For 14 crystals of space group Amm2, the maximum zone-centre phonon frequency without LO shift and mean nearest-neighbour distance were computed at the PET-OMat-S level in UPET and are listed here.

| crystal | max. phonon at Γ, no LO shift (cm⁻¹) | mean nearest-neighbour distance (Å) |
|---|---|---|
| Sr2Zr2Bi3Cl3 | 253.14 | 2.88 |
| Li6SbPTe8 | 335.70 | 2.75 |
| Fe2CoNiPd2 | 242.49 | 2.57 |
| HfTi3Si8 | 449.24 | 2.51 |
| PdPt5SiGe2 | 317.02 | 2.50 |
| MnCd3S4 | 283.41 | 2.49 |
| TaCuS3 | 385.91 | 2.37 |
| Hf3MoN2 | 594.90 | 2.14 |
| AlB3As4 | 657.69 | 2.14 |
| KHf2FeO6 | 804.38 | 2.08 |
| ScTaPb2O6 | 722.29 | 2.06 |
| AlB3P4 | 726.93 | 2.03 |
| CoNiB2 | 723.03 | 1.95 |
| AlB3N4 | 1048.09 | 1.61 |

The maximum zone-centre phonon frequency without LO shift was highest for AlB3N4 (1048.09 cm⁻¹) and lowest for Fe2CoNiPd2 (242.49 cm⁻¹). As a tendency, a larger mean nearest-neighbour distance went with a lower maximum zone-centre phonon frequency without LO shift in this table. The trend did not hold for Li6SbPTe8 and MnCd3S4: Li6SbPTe8 had the larger mean nearest-neighbour distance (2.75 Å, against 2.49 Å for MnCd3S4), but its maximum zone-centre phonon frequency without LO shift, 335.70 cm⁻¹, was higher than that of MnCd3S4, 283.41 cm⁻¹. The mean maximum zone-centre phonon frequency without LO shift was 788.93 cm⁻¹ among the 4 crystals that contain boron and 438.85 cm⁻¹ among the rest.